Crystals of space group R3: calculated elastic constant C12 and density

For each of 11 crystals of space group R3, we calculated the elastic constant C12 and density with PET-OMat-S, using UPET. It should be kept in mind that such calculations cannot tell us whether every one of these crystals can actually be made. Some are known only on paper.

| crystal | C12 (GPa) | density (g/cm³) |
|---|---|---|
| Mn4SiGe3 | 56.90 | 7.3 |
| Pt4Bi7Sb | 57.26 | 12.5 |
| Cd2WGeO6 | 87.14 | 6.8 |
| Zr3Nb3SnSb | 90.38 | 8.0 |
| MnCrIr6Si8 | 96.62 | 11.3 |
| Ti2MnSnO6 | 104.28 | 5.1 |
| Al4NiAg3 | 105.63 | 6.5 |
| Fe3TeO6 | 109.87 | 5.5 |
| PtIr3Sn4 | 115.48 | 13.8 |
| TiMnAl2O6 | 145.50 | 4.2 |
| Ni3IrSi4 | 176.06 | 8.3 |

We see no consistent pattern linking density to elastic constant C12 among these crystals. The 3 crystals that contain iridium have a mean elastic constant C12 of 129.39 GPa, compared with 94.62 GPa for the rest. Ni3IrSi4 has the highest elastic constant C12 in the set, at 176.06 GPa, while the lowest elastic constant C12 belongs to Mn4SiGe3, at 56.90 GPa.